Table of electronic permittivity, mean nearest-neighbour distance and band gap for crystals of three elements

Below are 6 crystals of three elements with their electronic permittivity, mean nearest-neighbour distance and band gap, all computed with PBE using VASP 6.6.1.

```
crystal  structure  electronic relative permittivity  mean nearest-neighbour distance (Å)  band gap (eV)
Li8SO3       Pm-3m                              3.31                                 2.11          3.303
LuInO3        P3m1                              4.95                                 2.20          1.776
CaBi2O4        R3m                              5.67                                 2.32          1.578
YTaO4        P-4m2                              5.81                                 2.11          2.380
NaYbSe2       R-3m                              5.92                                 2.89          1.952
HfPbO3        P4mm                              5.97                                 2.15          2.288
```

On the whole, the band gap is smaller for crystals whose mean nearest-neighbour distance is larger. The tendency fails for NaYbSe2 compared with LuInO3. Its mean nearest-neighbour distance is larger (2.89 Å against 2.20 Å), but its band gap is larger (1.952 eV against 1.776 eV). The band gap ranges from 1.578 eV for CaBi2O4 to 3.303 eV for Li8SO3.